# Crystals of space group P2_1: band gaps

For 10 crystals of space group P2_1, we calculated the band gaps. The calculations used LDA and were carried out in Quantum ESPRESSO. Before these calculations, the structures had already been relaxed with PBE. The mean atomic mass comes from the formula alone, not from the calculations.

```json
[
  {"crystal": "ZrHfTi2N2", "band gap (eV)": 0.000, "mean atomic mass (u)": 66},
  {"crystal": "Co2SiGe", "band gap (eV)": 0.000, "mean atomic mass (u)": 55},
  {"crystal": "CoIrSiGe", "band gap (eV)": 0.000, "mean atomic mass (u)": 88},
  {"crystal": "HfWO4", "band gap (eV)": 0.000, "mean atomic mass (u)": 71},
  {"crystal": "GaCo2As", "band gap (eV)": 0.000, "mean atomic mass (u)": 66},
  {"crystal": "Hf2AsClO2", "band gap (eV)": 1.050, "mean atomic mass (u)": 83},
  {"crystal": "HfTiO4", "band gap (eV)": 2.473, "mean atomic mass (u)": 48},
  {"crystal": "ZrHfO4", "band gap (eV)": 3.616, "mean atomic mass (u)": 56},
  {"crystal": "SiGeO4", "band gap (eV)": 4.142, "mean atomic mass (u)": 27},
  {"crystal": "HfGeO4", "band gap (eV)": 4.418, "mean atomic mass (u)": 53}
]
```

Split the table in two. The 6 crystals that contain oxygen average 2.617 eV in band gap, and the remaining ones average 0.000 eV. As a rule, the mean atomic mass is lower where the band gap is larger. Hf2AsClO2 and Co2SiGe go against this tendency. Hf2AsClO2 has the larger band gap, 1.050 eV against 0.000 eV. Yet its mean atomic mass is higher, 83 u against 55 u. A calculation does not prove that a crystal can be made. Some of the crystals here exist only on paper.